Results for carbon vacancies: outward shift of the neighbours, defect formation energy and maximum shift of a host atom

Below are the calculated outward shift of the neighbours, defect formation energy and maximum shift of a host atom of 15 carbon vacancies. The calculations used PBEsol as implemented in Quantum ESPRESSO 7.5.

```
crystal	crystal structure	defect	mean outward shift of neighbours (Å)	defect formation energy (eV)	max. shift of a host atom (Å)
Si3Ge2C	I-4m2	C vacancy, cell of 29 atoms	-0.03	-0.571	0.229
GePbC2	P-4m2	C vacancy, cell of 31 atoms	-0.07	-0.013	0.215
VC	rock salt	C vacancy, cell of 31 atoms	0.14	-0.468	0.135
ZrTa4C5	I4/m	C vacancy (next to 4 Ta and 2 Zr), cell of 29 atoms	0.07	0.610	0.123
La3InC	Pm-3m	C vacancy, cell of 39 atoms	0.12	-0.061	0.119
ZrNbC2	R-3m	C vacancy, cell of 27 atoms	0.09	0.511	0.114
Ta4C3	R3m	C vacancy (site 3 of 3), cell of 27 atoms	0.02	0.806	0.097
Mg3TeC	Pm-3m	C vacancy, cell of 34 atoms	0.06	1.353	0.096
Zr3CN	R32	C vacancy, cell of 29 atoms	0.05	1.612	0.094
ZrHfC2	Pmmn	C vacancy (next to 4 Hf and 2 Zr), cell of 31 atoms	0.08	1.259	0.084
Zr2CS	P6_3/mmc	C vacancy, cell of 31 atoms	0.07	3.059	0.075
Hf2TaC3	P-3m1	C vacancy (next to 6 Hf), cell of 23 atoms	0.07	1.354	0.072
Nb2PC	P6_3/mmc	C vacancy, cell of 31 atoms	0.05	1.331	0.051
Ti3AlC	Pm-3m	C vacancy, cell of 39 atoms	-0.05	2.449	0.047
TaC	I4/mmm	C vacancy, −1.6% biaxial strain in the (001) plane, cell of 31 atoms	0.02	0.534	0.035
```

In defect formation energy, the table spans from the C vacancy in Si3Ge2C, at −0.571 eV, up to the C vacancy in Zr2CS, at 3.059 eV. There is a general tendency for a higher defect formation energy to go with a smaller maximum shift of a host atom. The tendency does not hold for the C vacancy in Zr3CN and the C vacancy in TaC. Although the defect formation energy of the C vacancy in Zr3CN is higher (1.612 eV compared with 0.534 eV), its maximum shift of a host atom of 0.094 Å is larger than the 0.035 Å of the C vacancy in TaC. All defects considered here are neutral. Their energies refer to atoms exchanged with the pure elements.